**Elastic constant C11, shear modulus, longitudinal speed of sound and formation energy in a set of crystals with the half-Heusler structure**

The following table covers 17 crystals with the half-Heusler structure. Their elastic constant C11, shear modulus, longitudinal speed of sound and formation energy are not measured values but results of r2SCAN calculations that I carried out with GPAW 26.7.0.

| crystal | C11 (GPa) | shear modulus (GPa) | longitudinal speed of sound (km/s) | formation energy (eV/atom) |
|---|---|---|---|---|
| NbFeBi | 299 | 63 | 4.76 | 0.15 |
| MgCuSn | 124 | 41 | 4.68 | -0.19 |
| NbFeSb | 339 | 88 | 5.86 | -0.27 |
| LiInGe | 99 | 42 | 4.56 | -0.33 |
| LiCdBi | 56 | 20 | 3.07 | -0.34 |
| LiAlGe | 131 | 57 | 6.47 | -0.35 |
| CaMgGe | 104 | 32 | 5.46 | -0.57 |
| NbFeP | 377 | 115 | 7.27 | -0.63 |
| LiZnP | 138 | 57 | 6.26 | -0.65 |
| HfNiSi | 298 | 98 | 5.68 | -0.85 |
| ScAuSn | 151 | 51 | 4.36 | -0.87 |
| ZrCoAs | 300 | 91 | 6.11 | -0.92 |
| ScNiSb | 219 | 74 | 5.64 | -1.00 |
| ZrCoP | 319 | 92 | 6.77 | -1.02 |
| HfPtSi | 245 | 72 | 4.76 | -1.10 |
| YPtBi | 157 | 46 | 3.81 | -1.19 |
| YPtSb | 176 | 52 | 4.33 | -1.37 |

The formation energy is highest for NbFeBi and lowest for YPtSb, with values of 0.15 eV/atom and -1.37 eV/atom. I find no clear connection between the shear modulus and the formation energy of these crystals.